# Computed density and mean nearest-neighbour distance across crystals that contain nickel

For 18 crystals that contain nickel, we calculated the density and mean nearest-neighbour distance with PW91 as implemented in GPAW. The mean atomic mass in the table is not a result of the calculations. It follows directly from the chemical formula.

| crystal | density (g/cm³) | mean nearest-neighbour distance (Å) | mean atomic mass (u) |
|---|---|---|---|
| FeNiAuPt (Pmmm) | 14.589 | 2.68 | 126.65 |
| NiTe (NiAs type) | 8.355 | 2.66 | 93.15 |
| NiSb (NiAs type) | 8.518 | 2.61 | 90.23 |
| HfNiSi (half-Heusler) | 9.064 | 2.51 | 88.42 |
| NiMo3 (Cu3Au type) | 9.927 | 2.74 | 86.64 |
| AlNi2W (Heusler) | 10.547 | 2.56 | 82.05 |
| TiNiSn (half-Heusler) | 7.141 | 2.57 | 75.09 |
| MnInNi2 (Heusler) | 8.606 | 2.62 | 71.79 |
| ScZn2Ni (Heusler) | 6.588 | 2.68 | 58.60 |
| FeNi (WC type) | 8.395 | 2.52 | 57.27 |
| MnFeNi2 (P-6m2) | 8.599 | 2.48 | 57.04 |
| LuNi2B2C (I4/mmm) | 8.521 | 1.85 | 54.33 |
| AlNiCu (I4mm) | 6.771 | 2.48 | 49.74 |
| VNi2Si (Pmm2) | 6.962 | 2.45 | 49.10 |
| CoNiRuSi6 (P3m1) | 5.151 | 2.34 | 43.02 |
| AlNi (CsCl type) | 5.873 | 2.51 | 42.84 |
| NiP2 (C2/c) | 4.458 | 2.21 | 40.21 |
| ZrNiF6 (Fm-3m) | 3.364 | 2.01 | 32.99 |

The mean nearest-neighbour distance is largest for NiMo3 and smallest for LuNi2B2C. On the whole, the mean atomic mass and the mean nearest-neighbour distance rise together, with a higher mean atomic mass mostly matching a larger mean nearest-neighbour distance. A departure from this pattern appears for HfNiSi and ScZn2Ni. The mean atomic mass is higher for HfNiSi (88.42 u) than for ScZn2Ni (58.60 u), yet the mean nearest-neighbour distance is smaller for HfNiSi (2.51 Å) than for ScZn2Ni (2.68 Å). PW91 usually gives volumes slightly larger than measured ones. The calculated densities are therefore slightly too low.